## Computed formation energy and band gap of crystals of space group P-6m2 that contain fluorine

We calculated formation energy and band gap for 6 crystals of space group P-6m2 that contain fluorine. The runs used PBE in Quantum ESPRESSO 7.5. Results are in the table.

| crystal | formation energy (eV/atom) | band gap (eV) |
|---|---|---|
| MgZnNF | -1.2305 | 0.00 |
| ScHfN2F | -1.6181 | 0.00 |
| HfInN2F | -0.8350 | 0.59 |
| HfGaN2F | -1.1698 | 1.55 |
| HfAlN2F | -1.5704 | 1.90 |
| Tl3BrF2 | -1.3920 | 1.99 |

Moving down the group in HfAlN2F 1.90 eV, HfGaN2F 1.55 eV, HfInN2F 0.59 eV, the band gap decreases every time. There is no clear trend between the band gap and the formation energy here.